## Calculated volume per atom, maximum zone-centre phonon frequency without LO shift and minimum direct gap for crystals of two elements

r2SCAN+D3(BJ) calculations in the unnamed code supplied the volume per atom, maximum zone-centre phonon frequency without LO shift and minimum direct gap of the 11 crystals of two elements in the following table.

| crystal | structure | volume per atom (Å³) | max. phonon at Γ, no LO shift (cm⁻¹) | minimum direct gap (eV) |
|---|---|---|---|---|
| CO2 | P6_222 | 7.99 | 1267.4 | 7.2 |
| TiO2 | P6_222 | 19.55 | 996.4 | 4.0 |
| WO2 | R3m | 11.38 | 739.2 | 1.8 |
| ZrO2 | I4_1/amd | 14.27 | 624.4 | 4.7 |
| Li2O | antifluorite | 7.73 | 564.6 | 6.4 |
| SiS2 | I-42d | 21.61 | 552.8 | 3.5 |
| GaS | C2/m | 21.75 | 376.8 | 2.3 |
| CaO | rock salt | 13.60 | 293.4 | 4.6 |
| ZnSe | P4/nmm | 22.17 | 246.1 | 2.1 |
| SrO | rock salt | 16.97 | 221.2 | 3.9 |
| In2Te3 | Cmc2_1 | 34.03 | 190.8 | 0.7 |

Sorting the table by volume per atom shows the minimum direct gap decreasing for the most part. A departure from this is found for TiO2 and WO2. Although the volume per atom of TiO2 is larger (19.55 Å³ versus 11.38 Å³), its minimum direct gap is larger (4.0 eV versus 1.8 eV). For the 7 crystals that contain oxygen, the mean volume per atom comes to 13.07 Å³. The remaining crystals average 24.89 Å³. The volume per atom ranges from 7.73 Å³ for Li2O to 34.03 Å³ for In2Te3.